Here are 11 crystals of space group R3c with their band gaps. None of these numbers were measured. They come from WC calculations run in FLEUR. A separate method, PBE, was used earlier to relax the crystal structures. Unlike the other values, the mean atomic mass is fixed by the formula alone.

```json
[
  {"crystal": "ScAlO3", "band gap (eV)": 4.6, "mean atomic mass (u)": 24},
  {"crystal": "AlGaO3", "band gap (eV)": 3.5, "mean atomic mass (u)": 29},
  {"crystal": "LiNbO3", "band gap (eV)": 3.5, "mean atomic mass (u)": 30},
  {"crystal": "YScO3", "band gap (eV)": 4.5, "mean atomic mass (u)": 36},
  {"crystal": "AlInO3", "band gap (eV)": 2.2, "mean atomic mass (u)": 38},
  {"crystal": "ScInO3", "band gap (eV)": 2.7, "mean atomic mass (u)": 42},
  {"crystal": "LuAlO3", "band gap (eV)": 5.0, "mean atomic mass (u)": 50},
  {"crystal": "AlBiO3", "band gap (eV)": 2.8, "mean atomic mass (u)": 57},
  {"crystal": "ScBiO3", "band gap (eV)": 3.1, "mean atomic mass (u)": 60},
  {"crystal": "BiFeO3", "band gap (eV)": 1.0, "mean atomic mass (u)": 63},
  {"crystal": "RuBiO3", "band gap (eV)": 0.0, "mean atomic mass (u)": 72}
]
```

At the top for band gap stands LuAlO3, with 5.0 eV. At the bottom stands RuBiO3, with 0.0 eV. There is a clear trend. A higher mean atomic mass tends to come with a smaller band gap. A few crystals may break it. Not every crystal fits. LuAlO3 has a higher mean atomic mass than AlGaO3, 50 u against 29 u. Yet its band gap is larger, 5.0 eV against 3.5 eV. The 4 crystals that contain bismuth have a mean band gap of 1.7 eV. The others average 3.7 eV.